## Formation energy, mean nearest-neighbour distance and density for crystals of space group Pm that contain nitrogen

The table holds calculated formation energy, mean nearest-neighbour distance and density. It covers 11 crystals of space group Pm that contain nitrogen. The method is PBEsol, and the program is VASP.

| crystal | formation energy (eV/atom) | mean nearest-neighbour distance (Å) | density (g/cm³) |
|---|---|---|---|
| K2S3N2O3 | −0.527 | 1.71 | 2.0 |
| Rb2SeS2N2O3 | −0.506 | 1.76 | 2.8 |
| Na3LiScNbN4 | −0.734 | 2.17 | 2.9 |
| SrCa3Br2N2 | −1.518 | 2.61 | 3.9 |
| ScAl4Ga3N8 | −1.175 | 1.91 | 4.4 |
| Al2GaAsN4 | −0.608 | 1.91 | 4.6 |
| Al4Ga4SbN7 | −0.754 | 1.95 | 4.9 |
| MgSiGeSnN4 | −0.506 | 1.86 | 4.9 |
| HfTiMo2N2 | −1.026 | 2.10 | 9.9 |
| Nb2WCN2 | −0.781 | 2.07 | 10.2 |
| ZrHfN | −1.405 | 2.22 | 10.2 |

The mean nearest-neighbour distances mostly run against the formation energies. A crystal with a higher formation energy usually has a smaller mean nearest-neighbour distance. Na3LiScNbN4 and ScAl4Ga3N8 are one exception to this. The formation energy of Na3LiScNbN4 is higher (−0.734 eV/atom against −1.175 eV/atom). Its mean nearest-neighbour distance is larger (2.17 Å against 1.91 Å).

These calculations do not show whether each crystal can be made. Some of them exist only on paper.